Calculated volume per atom and density for crystals that contain oxygen

For 14 crystals that contain oxygen I calculated the volume per atom and density with RPBE+D3(BJ), using VASP 6.6.1, and collected the results in the table below. Only the mean atomic mass is not a result of the calculations, since it is just the formula weight divided by the number of atoms.

```
crystal,structure,volume per atom (Å³),density (g/cm³),mean atomic mass (u)
SnO2,P4_2/mnm,11.9,7.0,50.2
Al2O3,R-3c,8.2,4.1,20.4
HfO2,rutile,12.0,9.7,70.2
CuO,WC type,8.7,7.6,39.8
SnO2,Pa-3,10.7,7.8,50.2
MnO,WC type,10.2,5.8,35.5
HfO2,Pca2_1,10.3,11.3,70.2
Al2O3,Pnnm,13.2,2.6,20.4
Al2O3,P-3m1,10.7,3.2,20.4
Fe2O3,R-3c,8.5,6.2,31.9
SiO2,I4/mmm,17.6,1.9,20.0
PbO2,fluorite,12.0,11.1,79.7
WO3,P4/nmm,14.2,6.8,58.0
SnO2,rutile,11.9,7.0,50.2
```

The highest density in the table belongs to HfO2 (Pca2_1) (11.3 g/cm³). The lowest belongs to SiO2 (1.9 g/cm³). As a rough rule, crystals with a higher density here also tend to have a higher mean atomic mass, though not in every case.

CuO and WO3 go against the trend. The density is higher for CuO (7.6 g/cm³ versus 6.8 g/cm³), but the mean atomic mass of CuO (39.8 u) is lower than that of WO3 (58.0 u). The lower density of WO3 comes entirely from the room its atoms occupy. The volume per atom is 14.2 Å³, compared with 8.7 Å³ for CuO, which outweighs the heavier atoms of WO3. The 3 crystals that contain aluminium have a mean density of 3.3 g/cm³, and the rest have a mean of 7.5 g/cm³.